Mean nearest-neighbour distance and formation energy were calculated for 19 crystals of three elements with PBEsol in GPAW and are collected below.

```
crystal       structure  mean nearest-neighbour distance (Å)  formation energy (eV/atom)
TiHgO3             Imma                                 2.02                     -1.9469
Ti2HC              R-3m                                 2.11                     -0.7769
TiMo2N3           P-6m2                                 2.14                     -0.9766
Lu3YO6               R3                                 2.19                     -3.5111
ZrMoN2             R-3m                                 2.20                     -1.1318
Zr3MoN4           P-6m2                                 2.22                     -1.4601
AlMo4Se8          F-43m                                 2.43                     -0.6624
ZnHg3S4              Cm                                 2.44                     -0.3519
Pd2SiGe          P2_1/m                                 2.45                     -0.5646
Ga3InAs4             Cm                                 2.48                     -0.2602
Ta3NbP4              C2                                 2.51                     -1.0525
Cd4TeS3            Pmm2                                 2.56                     -0.5530
Na5LiSe6          P-62m                                 2.70                     -0.7945
Ge2SeS           P4/mmm                                 2.73                     -0.2589
CdSn4S5              I4                                 2.74                     -0.4715
Zn3Ga2Hg3          Amm2                                 2.74                      0.0911
TaNbMo2            C2/m                                 2.74                     -0.0924
CsK3Se6              Cm                                 2.78                     -0.8021
MgMnBi     half-Heusler                                 2.81                      0.2199
```

The highest formation energy belongs to MgMnBi (0.2199 eV/atom) and the lowest to Lu3YO6 (-3.5111 eV/atom). In most rows a larger mean nearest-neighbour distance goes with a higher formation energy. CsK3Se6 and Ga3InAs4 go against the trend. Mean nearest-neighbour distance: 2.78 Å and 2.48 Å. Formation energy: -0.8021 eV/atom and -0.2602 eV/atom, so the formation energy of CsK3Se6 is lower.